Table of substitution energy, maximum gap near the Fermi level and distance to the site's neighbours for fluorine-doped crystals

Each row of the table is one of 11 fluorine-doped crystals. The columns give substitution energy, maximum gap near the Fermi level and distance to the site's neighbours, calculated with r2SCAN+D3(BJ) and the unnamed program.

```
crystal    crystal structure                     defect  substitution energy (eV)  max. gap near the Fermi level (eV)  mean distance to neighbours (Å)
Ga2O3                   C2/m  F-doped, cell of 30 atoms                      1.21                                 2.8                           2.0865
Ta2VO6              P4_2/mnm  F-doped, cell of 36 atoms                      0.79                                 0.3                           2.1875
HfSnSe2S2               P3m1  F-doped, cell of 24 atoms                     -1.32                                 1.0                           2.3378
GeN2                    Pa-3  F-doped, cell of 24 atoms                     -1.02                                 2.7                           2.0168
GeO2                  P3_121  F-doped, cell of 27 atoms                      1.63                                 2.9                           2.0954
Sr2ZrHfO6               I4/m  F-doped, cell of 30 atoms                      1.62                                 4.5                           2.2201
HfO2                  Pca2_1  F-doped, cell of 24 atoms                      2.43                                 4.9                           2.2705
K2TaSbO6               Fm-3m  F-doped, cell of 40 atoms                      0.67                                 2.0                           2.1183
K3Ta2NbO9             P4/mmm  F-doped, cell of 60 atoms                     -0.71                                 2.2                           2.1775
CdSn2O3                 C2/m  F-doped, cell of 36 atoms                      0.11                                 1.4                           2.4268
NaLiNb2O6                 R3  F-doped, cell of 40 atoms                      0.09                                 3.2                           2.2281
```

Now we compare the distance to the site's neighbours with the maximum gap near the Fermi level. In this table, no clear relation between them can be seen. All defects here carry no charge. The energies refer to exchange of atoms with the pure elements.